The table covers 10 films with (11-20) faces. Its columns give the minimum direct gap and mean nearest-neighbour distance, computed with PBEsol in VASP.

```
crystal          crystal structure   film  minimum direct gap (eV)  mean nearest-neighbour distance (Å)
AlIn4As5(11-20)                R3m  6.4 Å                     0.65                                 2.58
GaInAsN(11-20)                P3m1  5.4 Å                     0.74                                 2.15
GeS(11-20)                     R3m  9.4 Å                     0.84                                 2.38
Al2TeC(11-20)                  R3m  7.3 Å                     0.87                                 2.09
Al2In3P5(11-20)                R3m  4.0 Å                     2.08                                 2.39
AlGaO3(11-20)                  R-3  9.8 Å                     2.33                                 1.85
ScGaHgO4(11-20)                R3m  5.0 Å                     2.47                                 1.88
MgZn2Se3(11-20)               P3m1  4.1 Å                     2.48                                 2.39
AlBN2(11-20)                   R3m  8.5 Å                     2.57                                 1.59
Al2O3(11-20)                   R-3  9.6 Å                     3.68                                 1.82
```

Of all the crystals here, AlIn4As5(11-20) has the largest mean nearest-neighbour distance: 2.58 Å. At the other end sits AlBN2(11-20), with 1.59 Å. On the whole, a crystal with a larger minimum direct gap has a smaller mean nearest-neighbour distance. This is a tendency, not a law. MgZn2Se3(11-20) and Al2TeC(11-20) break the pattern. With 2.48 eV against 0.87 eV, MgZn2Se3(11-20) has the larger minimum direct gap. Its mean nearest-neighbour distance of 2.39 Å is larger than the 2.09 Å of Al2TeC(11-20). Al2In3P5(11-20) and GaInAsN(11-20) also break the pattern. Al2In3P5(11-20) has the larger minimum direct gap, at 2.08 eV against 0.74 eV. Yet its mean nearest-neighbour distance is larger: 2.39 Å against 2.15 Å. Compare ScGaHgO4(11-20) and MgZn2Se3(11-20). The minimum direct gap is nearly equal, 2.47 eV against 2.48 eV, but the mean nearest-neighbour distance is not: 1.88 Å for ScGaHgO4(11-20), 2.39 Å for MgZn2Se3(11-20).